### Data set: mean nearest-neighbour distance, longitudinal speed of sound and transverse speed of sound of crystals that contain oxygen

The table below collects the mean nearest-neighbour distance, longitudinal speed of sound and transverse speed of sound for 13 crystals that contain oxygen. Every value comes from a PET-OMat-S calculation carried out in UPET 0.3.1.

| crystal | mean nearest-neighbour distance (Å) | longitudinal speed of sound (km/s) | transverse speed of sound (km/s) |
|---|---|---|---|
| Li2CuWMoO8 (P1) | 1.888 | 5.010 | 2.860 |
| ReMoO6 (P4/mbm) | 1.894 | 7.416 | 4.491 |
| TaGaO4 (C2/m) | 1.907 | 6.166 | 3.057 |
| HfWO5 (Pmm2) | 1.913 | 5.622 | 2.444 |
| VCu4O4 (I-4) | 1.914 | 4.844 | 2.009 |
| SrAs2O6 (P-31m) | 1.945 | 6.234 | 3.434 |
| MnIn2FeO6 (P-6m2) | 2.027 | 6.397 | 3.225 |
| LiHf2FeO6 (R3) | 2.038 | 5.516 | 3.010 |
| WSn3O8 (Immm) | 2.081 | 6.283 | 3.290 |
| In2O3 (Fdd2) | 2.132 | 5.170 | 2.721 |
| NaVSO2 (P4/mmm) | 2.145 | 8.047 | 4.730 |
| Fe3NiO4 (Pm-3m) | 2.179 | 5.869 | 2.607 |
| SbO (Pm-3m) | 2.334 | 4.817 | 2.324 |

The transverse speeds of sound and longitudinal speeds of sound in the table broadly rise together, so that a crystal with a higher transverse speed of sound usually also has a higher longitudinal speed of sound. Set against HfWO5, Li2CuWMoO8 breaks the pattern: with 2.860 km/s its transverse speed of sound is higher than the 2.444 km/s of HfWO5, but with 5.010 km/s its longitudinal speed of sound is lower than the 5.622 km/s of HfWO5. The same kind of departure appears when SrAs2O6 is compared with MnIn2FeO6. The transverse speed of sound of SrAs2O6 is higher, at 3.434 km/s versus 3.225 km/s, while its longitudinal speed of sound is lower, at 6.234 km/s versus 6.397 km/s. Of all entries, NaVSO2 has the highest transverse speed of sound, at 4.730 km/s, while VCu4O4 has the lowest transverse speed of sound, at 2.009 km/s.